# Density, band gap and volume per atom of crystals of space group C2

I calculated the density, band gap and volume per atom of 15 crystals of space group C2 with PBE in VASP 6.6.1, and the table below lists the results. The mean atomic mass is fixed by the formula, so it is not part of the calculated results.

| crystal | density (g/cm³) | band gap (eV) | volume per atom (Å³) | mean atomic mass (u) |
|---|---|---|---|---|
| Nb4AsN3 | 7.9 | 0.00 | 12.76 | 61.1 |
| K2Hg3Ge2S8 | 4.3 | 1.56 | 28.02 | 72.1 |
| Sc2Ta2Al3GaSi4 | 6.0 | 0.00 | 16.59 | 59.6 |
| In2Ag2SeS3 | 4.9 | 0.24 | 26.09 | 77.6 |
| Ti2SnO6 | 2.9 | 3.50 | 19.84 | 34.5 |
| SiGeSn2S8 | 3.1 | 1.67 | 26.92 | 49.6 |
| Ti3Al4W9 | 12.6 | 0.00 | 15.71 | 119.1 |
| Mg3HgGe2Se8 | 4.6 | 0.94 | 27.26 | 75.0 |
| Li4SiCO6 | 2.1 | 3.71 | 10.63 | 13.7 |
| ScB3O6 | 2.4 | 4.19 | 11.94 | 17.3 |
| Ti2GeO6 | 2.7 | 3.70 | 18.20 | 29.4 |
| Ti2SiO6 | 2.3 | 3.56 | 17.93 | 24.4 |
| CoNi3B2 | 8.1 | 0.00 | 8.73 | 42.8 |
| SrHfAl6O12 | 4.0 | 3.37 | 12.72 | 31.0 |
| Li2HfWO6 | 6.2 | 3.45 | 12.60 | 47.2 |

The series Ti2SiO6 3.56 eV, Ti2GeO6 3.70 eV, Ti2SnO6 3.50 eV gives no steady trend in the band gap down the group. I see a tendency for the band gap to be smaller where the density is higher. Li2HfWO6 and K2Hg3Ge2S8 do not fit the trend: density 6.2 g/cm³ against 4.3 g/cm³, yet band gap 3.45 eV against 1.56 eV, so the band gap of Li2HfWO6 is larger. I split the table: the 7 crystals that contain oxygen average 3.64 eV in band gap, the remaining ones 0.55 eV.

PBE tends to give band gaps smaller than the measured values.